Here we give the effective hole mass, band gap and effective electron mass of 6 crystals that contain sulfur. The values come from rSCAN calculations in Quantum ESPRESSO. The atomic positions and cells had been relaxed with r2SCAN before these runs.

| crystal | hole mass (mₑ) | band gap (eV) | electron mass (mₑ) |
|---|---|---|---|
| NaLiS2 (P6_3/mmc) | 1.0 | 1.6 | 0.67 |
| Na2TaNbS6 (R3) | 1.0 | 1.2 | 0.54 |
| SrS2 (I4/mmm) | 0.9 | 1.8 | 1.03 |
| MgS (wurtzite) | 0.7 | 4.0 | 0.27 |
| ZnS (wurtzite) | 0.5 | 2.7 | 0.19 |
| Zr3HfS8 (Amm2) | 0.4 | 1.1 | 0.23 |

The effective electron mass does not follow the band gap in any clear way here. The band gap is largest for MgS (4.0 eV) and smallest for Zr3HfS8 (1.1 eV).